# Films with (100) faces compared by electron affinity, band gap and ionisation energy

We calculated the electron affinity, band gap and ionisation energy of 14 films with (100) faces with HSE06 in VASP, and the table summarizes the results. Before these calculations, the structures were relaxed with a different method, PBEsol.

| crystal | crystal structure | film | electron affinity (eV) | band gap (eV) | ionisation energy (eV) |
|---|---|---|---|---|---|
| Si3Ge2(100) | C2/m | 9.8 Å, H-capped | 3.3 | 1.65 | 4.921 |
| TiO2(100) | Pbcn | 9.1 Å | 4.9 | 3.95 | 8.840 |
| Si3GeSn2(100) | Imm2 | 6.2 Å, H-capped | 3.3 | 1.74 | 5.007 |
| MgZnHg3Te5(100) | Imm2 | 9.1 Å | 3.8 | 1.72 | 5.554 |
| In3Sb2As(100) | I-4m2 | 6.8 Å | 4.3 | 0.69 | 4.969 |
| Si5Ge(100) | Imm2 | 5.8 Å, H-capped | 3.0 | 2.22 | 5.270 |
| AgIO4(100) | I-42m | 5.2 Å | 5.6 | 2.42 | 7.978 |
| GeO2(100) | rutile | 8.9 Å | 5.9 | 3.95 | 9.813 |
| GaIn4As4P(100) | I-4m2 | 4.2 Å | 3.5 | 1.95 | 5.485 |
| Ta2FeO6(100) | P4_2/mnm | 9.6 Å | 4.6 | 1.93 | 6.580 |
| Ga3Sb2As(100) | I-4m2 | 6.3 Å | 4.5 | 0.48 | 4.971 |
| Si3Ge2Sn(100) | Imm2 | 8.0 Å, H-capped | 3.2 | 1.56 | 4.806 |
| MgGeO3(100) | C2/m | 6.2 Å | 3.8 | 5.39 | 9.201 |
| BaCdAsF(100) | P4/nmm | 13.1 Å | 2.3 | 1.67 | 3.940 |

The electron affinity is largest for GeO2(100) (5.9 eV) and smallest for BaCdAsF(100) (2.3 eV). Crystals with a larger electron affinity mostly have a higher ionisation energy as well, though this is a tendency and not a strict rule.

The trend does not hold for In3Sb2As(100) and Si5Ge(100). The electron affinity is 4.3 eV for In3Sb2As(100) and 3.0 eV for Si5Ge(100), while the ionisation energy is 4.969 eV and 5.270 eV respectively, so the ionisation energy of In3Sb2As(100) is lower. The 5 crystals that contain oxygen have a mean electron affinity of 5.0 eV, compared with 3.5 eV for the others.